**Crystals that contain tantalum: calculated density, volume per atom and density of states near the Fermi level**

For 10 crystals that contain tantalum, the density, volume per atom and density of states near the Fermi level were calculated with the unnamed plane-wave code at the r2SCAN+D3(BJ)+SOC level. The results are given in the table. The mean atomic mass was determined from the formula of each crystal, not from the calculations.

```
crystal        structure  mean atomic mass (u)  density (g/cm³)  volume per atom (Å³)  DOS within 0.2 eV of the Fermi level (states/eV per atom)
TaV2         cubic Laves                    94            10.69                 14.64                                                      1.285
Ti3Ta3SiGe2        P-62m                    96            10.05                 15.78                                                      0.734
TaMo                Cmmm                   138            13.97                 16.46                                                      0.673
Ta2Mo3            I4/mmm                   130            13.31                 16.22                                                      0.516
Ta2C                R-3m                   125            15.05                 13.75                                                      0.481
HfTi2TaN4           Pmm2                    64            10.41                 10.20                                                      0.407
Ta3WC4             Pm-3m                    97            14.89                 10.80                                                      0.336
Ta3B2             P4/mbm                   113            15.11                 12.41                                                      0.245
Ta5NbC3             P31m                   115            13.93                 13.69                                                      0.212
Ta2C                Pnnm                   125            15.20                 13.62                                                      0.208
```

The volume per atom ranges from 10.20 Å³ for HfTi2TaN4 to 16.46 Å³ for TaMo. A higher density of states near the Fermi level is, in most cases, accompanied by a larger volume per atom. HfTi2TaN4 goes against this: its density of states near the Fermi level is higher than that of Ta5NbC3 (0.407 states/eV per atom against 0.212 states/eV per atom), yet its volume per atom is smaller (10.20 Å³ against 13.69 Å³).